# Crystals of space group R-3 that contain oxygen: minimum direct gaps

This file holds minimum direct gaps for 10 crystals of space group R-3 that contain oxygen. The values come from HSE06 calculations run in VASP. The crystal structures were relaxed with PBEsol before these calculations. The mean atomic mass is given by the formula of each crystal. It is not a result of the calculations.

| crystal | mean atomic mass (u) | minimum direct gap (eV) |
|---|---|---|
| Li8ZrO6 | 16.18 | 6.95 |
| Na2MgC2O6 | 17.30 | 6.60 |
| MgGeO3 | 28.99 | 5.91 |
| ZnCdC2O6 | 29.78 | 6.16 |
| MgAg2C2O6 | 32.73 | 3.53 |
| TiHgB2O6 | 36.61 | 4.11 |
| ZrMnO3 | 38.83 | 4.44 |
| ScAlBi2O6 | 58.59 | 3.90 |
| Sr2TaBiO6 | 66.12 | 3.45 |
| ScInBi2O6 | 67.37 | 4.04 |

Among these crystals, the minimum direct gap of Li8ZrO6 is largest, at 6.95 eV. The minimum direct gap of Sr2TaBiO6 is smallest, at 3.45 eV. In most cases, the mean atomic mass is lower where the minimum direct gap is larger. This is a tendency, not a rule.

One exception is ZrMnO3. It has a larger minimum direct gap than MgAg2C2O6 (4.44 eV against 3.53 eV), but its mean atomic mass is higher (38.83 u against 32.73 u). Of the crystals listed, 3 contain bismuth. On average their minimum direct gap is 3.80 eV. The other crystals average 5.39 eV. Compare TiHgB2O6 (minimum direct gap 4.11 eV, mean atomic mass 36.61 u) with ScInBi2O6 (minimum direct gap 4.04 eV, mean atomic mass 67.37 u). The minimum direct gap is close, the mean atomic mass is clearly different.